For 8 films with (100) faces that contain oxygen, the minimum direct gap, electron affinity and ionisation energy below were calculated with PBEsol using VASP. Structures had been relaxed with PBE before these calculations.

```
crystal         crystal structure    film  minimum direct gap (eV)  electron affinity (eV)  ionisation energy (eV)
Al2O3(100)                   C2/m  17.4 Å                     4.32                    2.77                    6.88
HfO2(100)                P4_2/mnm  12.1 Å                     3.88                    3.90                    7.76
LaVO4(100)               I4_1/amd   7.5 Å                     3.29                    3.93                    7.03
ZrTiO4(100)                 I-4m2   5.9 Å                     2.75                    4.12                    6.69
Sr2MgB2O6(100)               C2/m   4.0 Å                     2.67                    1.46                    4.13
HfSnO4(100)               P-42_1m   7.3 Å                     2.21                    5.60                    7.80
ZrGeO4(100)                  Cmmm   6.6 Å                     1.60                    6.32                    7.92
TiSiO4(100)                  Cmmm   9.4 Å                     0.59                    6.88                    7.48
```

Of these crystals, Al2O3(100) has the largest minimum direct gap, at 4.32 eV, and TiSiO4(100) the smallest minimum direct gap, at 0.59 eV. Crystals with a larger electron affinity mostly have a smaller minimum direct gap. HfO2(100) and Sr2MgB2O6(100) run against the tendency. HfO2(100) has the larger electron affinity, 3.90 eV against 1.46 eV, yet the larger minimum direct gap, 3.88 eV against 2.67 eV.